**Crystals that contain germanium: minimum direct gaps**

Below you'll find minimum direct gaps for 16 crystals that contain germanium. These are calculated values. I used CP2K with PBE. The structures were relaxed with PBEsol before these calculations. The mean atomic mass isn't a calculated result. It follows from the formula.

```
crystal                mean atomic mass (u)  minimum direct gap (eV)
Si9Ge (Imm2)                          32.54                      0.9
SiGe (Cm)                             50.36                      1.1
Si3Ge (R3m)                           39.22                      1.2
ZnGeO3 (R3c)                          37.20                      1.6
Hf2GePbO6 (P4/mmm)                    73.28                      1.9
Ge3N4 (P31c)                          39.13                      2.4
Al2GeO4 (spinel)                      27.23                      2.4
WGe2O5 (C2/m)                         51.14                      2.9
GeO2 (P6_422)                         34.88                      3.0
ZrHfTiGeO8 (I-4)                      43.18                      3.5
SiGeN2O (Cm)                          28.95                      3.6
Hf4Si2GeSnO16 (P-4m2)                 50.73                      3.8
Zr2SiGeO8 (P3m1)                      34.26                      3.8
SiGeO4 (P-6m2)                        27.45                      3.9
HfGeO4 (P2_1/m)                       52.52                      4.2
Y2GeO5 (C2/c)                         41.30                      4.3
```

I looked for a relation between minimum direct gap and mean atomic mass. In this table there isn't a clear one.